Calculated work function and net spin moment per atom for films with (0001) faces

The table below lists the work function and net spin moment per atom of 8 films with (0001) faces, calculated with LDA in GPAW 26.7.0. The structures used here had been relaxed beforehand with PBEsol.

```
crystal         crystal structure                     film  work function (eV)  net moment per atom (μB)
FeCo2(0001)                     –  12 Å, Co at the surface                5.44                     1.722
Co(0001)                      hcp                   15.8 Å                4.38                     1.556
CoNi2(0001)                     –  12 Å, Co at the surface                5.52                     0.973
LiFe6Ge4(0001)               R-3m                    6.4 Å                4.95                     0.917
CoNiPt(0001)                    –  12 Å, Pt at the surface                5.55                     0.868
Co2Ru(0001)             CdI2 type                   12.2 Å                5.29                     0.868
Ni(0001)                        –  12 Å, Ni at the surface                5.50                     0.625
Ni2Au(0001)                     –  12 Å, Au at the surface                5.37                     0.385
```

At the top of the range for net spin moment per atom was FeCo2(0001) with 1.722 μB. At the bottom was Ni2Au(0001) with 0.385 μB. No clear trend linked the net spin moment per atom to the work function in this set of crystals. The 5 crystals that contain cobalt had a mean net spin moment per atom of 1.197 μB, the others one of 0.642 μB.